# Table of elastic constant C44, elastic constant C13 and formation energy for crystals that contain oxygen

Calculations with PBEsol in VASP 6.6.1 give the elastic constant C44, elastic constant C13 and formation energy of the 16 crystals that contain oxygen listed below.

| crystal | C44 (GPa) | C13 (GPa) | formation energy (eV/atom) |
|---|---|---|---|
| IrSnO4 (I4_1md) | 90 | 174 | -1.2633 |
| GaCuO2 (R-3m) | 30 | 107 | -1.4068 |
| GaInO3 (R3c) | 66 | 104 | -1.7882 |
| MgZnO2 (R-3m) | 71 | 99 | -2.1059 |
| Sr2HfTiO6 (P4/mmm) | 96 | 88 | -3.3650 |
| Sr2ZrSnO6 (P4/mmm) | 78 | 80 | -2.8549 |
| ZrNbO4 (P-4m2) | 34 | 80 | -2.9908 |
| AlGaIn2O6 (R-3) | 73 | 70 | -2.0279 |
| Ta2PbO6 (P-31m) | 39 | 59 | -2.5847 |
| MnNiAs2O6 (R3m) | 41 | 59 | -1.1987 |
| AlGaIn2O4 (P-3m1) | 52 | 54 | -1.8884 |
| Ca4Bi2O (I4/mmm) | 24 | 26 | -1.5799 |
| Na2HgO2 (I4/mmm) | 12 | 23 | -1.1111 |
| RbSrCO3F (P-6m2) | 17 | 23 | -2.4928 |
| LiIO3 (P6_3) | 24 | 13 | -1.1205 |
| CsAu3O2 (P-3m1) | 3 | 7 | -0.3912 |

Of all entries, IrSnO4 shows the highest elastic constant C13 and CsAu3O2 the lowest elastic constant C13. There is a tendency for the elastic constant C44 to be higher in crystals whose elastic constant C13 is higher. GaCuO2 and AlGaIn2O6 go against the tendency. With 107 GPa against 70 GPa, the elastic constant C13 of GaCuO2 is higher, while its elastic constant C44, 30 GPa, is lower than that of AlGaIn2O6, 73 GPa. GaInO3 and Sr2ZrSnO6 also break the trend. The elastic constant C13 of GaInO3 is higher (104 GPa vs. 80 GPa), but its elastic constant C44 is lower (66 GPa vs. 78 GPa).